## Computed values for crystals that contain hafnium: density of states near the Fermi level and Fermi velocity

Calculated density of states near the Fermi level and Fermi velocity are given for 12 crystals that contain hafnium. The calculations were done with r2SCAN in VASP. For the structures, an earlier relaxation with PBEsol was used. The column of mean atomic mass comes from the formula, not from the calculations.

| crystal | DOS within 0.2 eV of the Fermi level (states/eV per atom) | mean Fermi velocity (×10⁵ m/s) | mean atomic mass (u) |
|---|---|---|---|
| HfTiCN (P4/mmm) | 0.27 | 7.227 | 63.09 |
| HfTa (R-3m) | 1.22 | 5.324 | 179.72 |
| HfTiN2 (P-3m1) | 0.35 | 4.893 | 63.59 |
| HfCrC (P3m1) | 0.55 | 3.003 | 80.83 |
| LaHfCoAu (Amm2) | 0.76 | 3.645 | 143.33 |
| ZrHf2Al (Pmm2) | 0.80 | 2.825 | 118.80 |
| ZrHfN2 (P4/mmm) | 0.29 | 10.817 | 74.43 |
| HfTaC2 (P4/mmm) | 0.25 | 8.646 | 95.87 |
| ZrHf3 (Pmm2) | 0.68 | 3.907 | 156.67 |
| HfPbO2 (R3m) | 0.34 | 5.965 | 104.42 |
| DyZrHf2 (Pmm2) | 1.08 | 2.034 | 152.68 |
| HfSiCN (R3m) | 0.24 | 6.791 | 58.15 |

In most cases, a higher Fermi velocity goes with a lower density of states near the Fermi level. Exceptions may occur. HfTa is an exception. Its Fermi velocity is higher than that of HfCrC (5.324 ×10⁵ m/s against 3.003 ×10⁵ m/s). Yet its density of states near the Fermi level, 1.22 states/eV per atom, is higher than that of HfCrC, 0.55 states/eV per atom. ZrHfN2 and HfSiCN form a further exception. Fermi velocity: 10.817 ×10⁵ m/s for ZrHfN2, 6.791 ×10⁵ m/s for HfSiCN. So the higher Fermi velocity belongs to ZrHfN2. Density of states near the Fermi level: 0.29 states/eV per atom for ZrHfN2, 0.24 states/eV per atom for HfSiCN. Against the tendency, the density of states near the Fermi level of ZrHfN2 is higher. Of all entries, the Fermi velocity of ZrHfN2 is highest (10.817 ×10⁵ m/s). That of DyZrHf2 is lowest (2.034 ×10⁵ m/s). Calculations of this kind do not show whether all of these crystals can be made. Some of them exist only on paper.